The following table summarises the density of states near the Fermi level and mean nearest-neighbour distance obtained so far for 12 crystals of space group P-3m1. Every value comes from a calculation with PBEsol, run in VASP.

```
crystal     DOS within 0.2 eV of the Fermi level (states/eV per atom)  mean nearest-neighbour distance (Å)
Dy2CF2                                                           2.38                                 2.38
In2Ni                                                            0.59                                 2.63
Nb3C2                                                            0.56                                 2.16
In2NiPdSn4                                                       0.42                                 2.69
NbPbC2                                                           0.37                                 2.15
HfW2MoN4                                                         0.35                                 2.18
Hf2NbN3                                                          0.31                                 2.21
TiAlMoC                                                          0.31                                 2.26
CrPtTe4                                                          0.30                                 2.68
Ge2C                                                             0.21                                 1.99
Li5In4                                                           0.16                                 2.86
Pb3SO2                                                           0.03                                 2.65
```

The mean nearest-neighbour distance ranges from 1.99 Å for Ge2C up to 2.86 Å for Li5In4. The density of states near the Fermi level and the mean nearest-neighbour distance do not appear to be connected in any clear way for these crystals.